For 9 crystals of space group Imm2, the effective electron mass and band gap were calculated with mBJ using VASP 6.6.1, and the results are given in the following table. These calculations were based on structures that had earlier been relaxed with r2SCAN. The mean atomic mass was determined from the chemical formula and not from the calculations.

| crystal | electron mass (mₑ) | mean atomic mass (u) | band gap (eV) |
|---|---|---|---|
| AlIn2Sb3 | 0.057 | 103.7 | 0.82 |
| AlIn2As3 | 0.086 | 80.2 | 1.18 |
| AgAu3Bi4O8 | 0.457 | 103.9 | 1.83 |
| Lu4Cu4Se7S | 0.339 | 96.2 | 1.87 |
| AlIn2P3 | 0.168 | 58.3 | 2.20 |
| MgZn2Te3 | 0.191 | 89.6 | 2.66 |
| SiGe2SnO8 | 0.324 | 35.0 | 3.64 |
| Si2SnCO8 | 0.415 | 26.2 | 4.02 |
| NaLaZr2O6 | 2.401 | 44.0 | 4.39 |

- Of the crystals in the table, NaLaZr2O6 had the largest effective electron mass, at 2.401 mₑ, and AlIn2Sb3 the smallest, at 0.057 mₑ.
- A larger band gap was usually found in the crystals whose effective electron mass was larger.
- This tendency did not hold for AgAu3Bi4O8 and MgZn2Te3. Although AgAu3Bi4O8 had the larger effective electron mass (0.457 mₑ against 0.191 mₑ), its band gap of 1.83 eV was smaller than the 2.66 eV of MgZn2Te3.
- The 4 crystals that contain oxygen had a mean effective electron mass of 0.899 mₑ, compared with 0.168 mₑ for the others.